Table of Fermi velocity, density and volume per atom for crystals of space group I4/mmm that contain nickel

Using Quantum ESPRESSO and LDA, we calculated the Fermi velocity, density and volume per atom for 6 crystals of space group I4/mmm that contain nickel, and the table shows the results. Mean atomic masses need no calculations of this kind, since the formula fixes them.

```json
[
  {"crystal": "NiSi2", "mean atomic mass (u)": 38.29, "mean Fermi velocity (×10⁵ m/s)": 6.409, "density (g/cm³)": 5.212, "volume per atom (Å³)": 12.2},
  {"crystal": "TaNi3", "mean atomic mass (u)": 89.26, "mean Fermi velocity (×10⁵ m/s)": 4.569, "density (g/cm³)": 12.815, "volume per atom (Å³)": 11.6},
  {"crystal": "NbNi3", "mean atomic mass (u)": 67.25, "mean Fermi velocity (×10⁵ m/s)": 4.184, "density (g/cm³)": 9.651, "volume per atom (Å³)": 11.6},
  {"crystal": "Ni", "mean atomic mass (u)": 58.69, "mean Fermi velocity (×10⁵ m/s)": 3.199, "density (g/cm³)": 9.618, "volume per atom (Å³)": 10.1},
  {"crystal": "VNi3", "mean atomic mass (u)": 56.76, "mean Fermi velocity (×10⁵ m/s)": 2.851, "density (g/cm³)": 9.032, "volume per atom (Å³)": 10.4},
  {"crystal": "InNi3", "mean atomic mass (u)": 72.72, "mean Fermi velocity (×10⁵ m/s)": 2.031, "density (g/cm³)": 10.057, "volume per atom (Å³)": 12.0}
]
```

Of all the crystals here, TaNi3 has the highest density (12.815 g/cm³) and NiSi2 the lowest (5.212 g/cm³). Put the crystals in order of density, and they are also in order of mean atomic mass, with no exceptions.